We computed the band gaps of 12 crystals that contain sulfur with mBJ in VASP 6.6.1. The values are listed below. All structures were taken from an earlier relaxation with r2SCAN. The column with the mean atomic mass contains no calculated values. These follow from the formula of each crystal.

| crystal | structure | mean atomic mass (u) | band gap (eV) |
|---|---|---|---|
| Mg3CdS4 | C2/m | 39 | 3.052 |
| Pb2Sb2Te3S2 | Cm | 123 | 0.406 |
| Cd5Se4S | R3m | 91 | 1.948 |
| Al2CdS4 | I-4 | 42 | 4.013 |
| Lu2Y2S3O3 | C2 | 67 | 4.094 |
| KLaSiS4 | P2_1/m | 48 | 2.947 |
| CdZnS2 | R3m | 60 | 2.854 |
| TlBiS2 | R-3m | 119 | 1.077 |
| Tl2TeS4 | I4/m | 95 | 1.315 |
| ZrSnPb2S6 | Cm | 82 | 1.720 |
| Sn4Te3S | Pm-3m | 111 | 0.000 |
| Na2BeSnS4 | I-4 | 38 | 3.597 |

Looking down the table, one sees that the band gap mostly runs opposite to the mean atomic mass: crystals with a higher mean atomic mass usually have a smaller band gap. A comparison of Lu2Y2S3O3 with Mg3CdS4 runs against this tendency: Lu2Y2S3O3 has a higher mean atomic mass (67 u against 39 u), and yet its band gap, 4.094 eV, is larger than the 3.052 eV of Mg3CdS4. If the table is split into the 3 crystals that contain tellurium and the others, the mean band gap is 0.574 eV for the first group and 2.811 eV for the second. Of all entries, Lu2Y2S3O3 shows the largest band gap, at 4.094 eV, while Sn4Te3S shows the smallest band gap, at 0.000 eV.